So what we're looking at is band gap, mean nearest-neighbour distance and effective hole mass for 11 crystals of space group P2_1/m, all calculated with r2SCAN+D3(BJ) in VASP 6.6.1.

```
crystal    band gap (eV)  mean nearest-neighbour distance (Å)  hole mass (mₑ)
BiSbTe2Se          0.367                                2.967           0.140
ScSbTe2Se          0.997                                2.764           0.489
Sb4Te3S3           0.566                                2.657           0.541
HfSeS              1.044                                2.572           0.316
Sb4Se3S3           1.002                                2.564           0.833
Mo2TeSe2S          0.952                                2.492           1.113
WMoSe3S            0.994                                2.463           0.854
Mo2SeS3            0.916                                2.419           0.799
HfS3               1.437                                2.321           0.680
AlB3P2N2           1.256                                1.712           0.445
SbPO4              4.593                                1.610           0.919
```

The mean nearest-neighbour distance spans from 1.610 Å for SbPO4 up to 2.967 Å for BiSbTe2Se. There's a tendency here in the other direction. Where the band gap is larger, the mean nearest-neighbour distance is usually smaller. Against the trend, HfSeS has a larger band gap than Mo2SeS3, 1.044 eV against 0.916 eV, and a mean nearest-neighbour distance that is larger, 2.572 Å against 2.419 Å.